## Maximum shift of a host atom, defect formation energy and outward shift of the neighbours for point defects in crystals that contain nitrogen

The table lists maximum shift of a host atom, defect formation energy and outward shift of the neighbours for 10 point defects in crystals that contain nitrogen, calculated with PET-OMat-S in UPET.

| crystal | crystal structure | defect | max. shift of a host atom (Å) | defect formation energy (eV) | mean outward shift of neighbours (Å) |
|---|---|---|---|---|---|
| TaNb4N5 | P-6m2 | Ta-on-Nb antisite (site 1 of 2), cell of 40 atoms | 0.02 | -0.119 | 0.0 |
| Hf2Ti4C3N3 | Cm | Ti-on-Hf antisite (next to 4 C and 2 N), cell of 24 atoms | 0.05 | 0.150 | 0.0 |
| AlN | P6_3/mmc | N vacancy, cell of 47 atoms | 0.13 | 1.541 | 0.0 |
| TiMo3N4 | P6_3/mmc | Mo-on-Ti antisite, cell of 32 atoms | 0.03 | 2.026 | 0.0 |
| Li2SnN2 | P-3m1 | Li-on-Sn antisite, cell of 30 atoms | 0.19 | 2.400 | 0.1 |
| Si2GeN4 | P2_1/m | Ge-on-Si antisite (site 1 of 2), cell of 28 atoms | 0.09 | 2.564 | 0.1 |
| Ti2NbCN2 | P3m1 | Nb vacancy, cell of 23 atoms | 0.10 | 2.963 | 0.0 |
| Si4GeSnN8 | R3m | N vacancy (next to 1 Ge and 3 Si), cell of 27 atoms | 0.12 | 2.992 | 0.0 |
| HfNbCN | R3m | Nb vacancy, cell of 27 atoms | 0.13 | 3.068 | 0.1 |
| Al5GaIn2N8 | P3m1 | N vacancy (site 8 of 8), cell of 47 atoms | 0.25 | 3.683 | 0.1 |

The largest maximum shift of a host atom belongs to the N vacancy in Al5GaIn2N8, at 0.25 Å. The smallest belongs to the Ta-on-Nb antisite in TaNb4N5, at 0.02 Å. Crystals with a larger maximum shift of a host atom mostly have a higher defect formation energy as well.

The tendency does not hold for the N vacancy in AlN and the Ge-on-Si antisite in Si2GeN4. Although the maximum shift of a host atom of the N vacancy in AlN (0.13 Å) is larger than that of the Ge-on-Si antisite in Si2GeN4 (0.09 Å), its defect formation energy (1.541 eV) is lower than that of the Ge-on-Si antisite in Si2GeN4 (2.564 eV). Mean maximum shift of a host atom: 0.06 Å for the 3 crystals that contain titanium, 0.13 Å for the rest.